Using the unnamed code, the density of states near the Fermi level, density and volume per atom of 6 crystals that contain germanium were calculated with HSEsol+SOC. The results are tabulated below.

```
crystal    structure  DOS within 0.2 eV of the Fermi level (states/eV per atom)  density (g/cm³)  volume per atom (Å³)
TiNb2GeC4       P3m1                                                      0.199              5.7                  13.0
CoPtSiGe      Pmn2_1                                                      0.112             10.9                  13.5
NiPtSiGe      Pmn2_1                                                      0.227             10.7                  13.8
PdPtSiGe      Pmn2_1                                                      0.228             11.1                  15.1
TiPtSiGe      Pmn2_1                                                      0.248              9.2                  15.5
CoGe2         rutile                                                      0.281              7.1                  15.8
```

CoGe2 shows the highest density of states near the Fermi level of the table and CoPtSiGe the lowest. In general, the volume per atom is larger where the density of states near the Fermi level is higher. Not all crystals follow this pattern. For TiNb2GeC4, the density of states near the Fermi level is 0.199 states/eV per atom and thus higher than the 0.112 states/eV per atom of CoPtSiGe, while the volume per atom of TiNb2GeC4 (13.0 Å³) is smaller than that of CoPtSiGe (13.5 Å³).